## Calculated elastic constant C12, transverse speed of sound, maximum zone-centre phonon frequency without LO shift and density for crystals of space group P4/nmm

Values of elastic constant C12, transverse speed of sound, maximum zone-centre phonon frequency without LO shift and density for 13 crystals of space group P4/nmm follow. They were calculated with PET-OMAD-S in UPET.

```
crystal  C12 (GPa)  transverse speed of sound (km/s)  max. phonon at Γ, no LO shift (cm⁻¹)  density (g/cm³)
YCuAs2        62.9                             2.457                                   217             6.93
NaAgTe         7.8                             1.435                                   145             5.75
TaNb         143.2                             1.312                                   200            12.92
TiCu         127.6                             3.045                                   304             6.69
SrIF          11.0                             1.702                                   281             4.92
RbCdSb         9.8                             1.460                                   138             5.36
HfGeS        106.4                             2.849                                   294             9.27
SrZnAsF       25.8                             2.381                                   285             5.50
MgAlSi        35.0                             2.795                                   344             2.47
CsLiS         12.4                             2.037                                   372             3.81
TiV2N        134.1                             3.471                                   636             5.99
NaAlSi        34.6                             3.202                                   393             2.10
TaNbC2       262.9                             3.619                                   622            11.26
```

The highest density belongs to TaNb, at 12.92 g/cm³. The lowest density belongs to NaAlSi, at 2.10 g/cm³. Where the elastic constant C12 is higher, the density is mostly higher as well. MgAlSi is an exception: its elastic constant C12 is higher than that of NaAgTe (35.0 GPa against 7.8 GPa), yet its density is lower (2.47 g/cm³ against 5.75 g/cm³).